Below are minimum direct gaps of 6 crystals with the rutile structure. None of the values is measured. They were computed in GPAW with RPBE. All crystal structures come from an earlier relaxation with PBEsol. The mean atomic mass column needs no calculation. The formula alone fixes it.

| crystal | mean atomic mass (u) | minimum direct gap (eV) |
|---|---|---|
| MgH2 | 8.8 | 4.75 |
| SiO2 | 20.0 | 5.18 |
| MgF2 | 20.8 | 7.24 |
| MgCl2 | 31.7 | 4.72 |
| MgBr2 | 61.4 | 3.16 |
| HfO2 | 70.2 | 4.09 |

The largest minimum direct gap belongs to MgF2, at 7.24 eV. The smallest belongs to MgBr2, at 3.16 eV. Sorting by minimum direct gap roughly reverses the order by mean atomic mass. The crystals with a larger minimum direct gap mostly show a lower mean atomic mass. Not every pair fits. For MgF2, the minimum direct gap is 7.24 eV, larger than the 4.75 eV of MgH2. Its mean atomic mass of 20.8 u is higher than the 8.8 u of MgH2. The series MgF2 7.24 eV, MgCl2 4.72 eV, MgBr2 3.16 eV changes one element, moving down its group. The minimum direct gap decreases every time.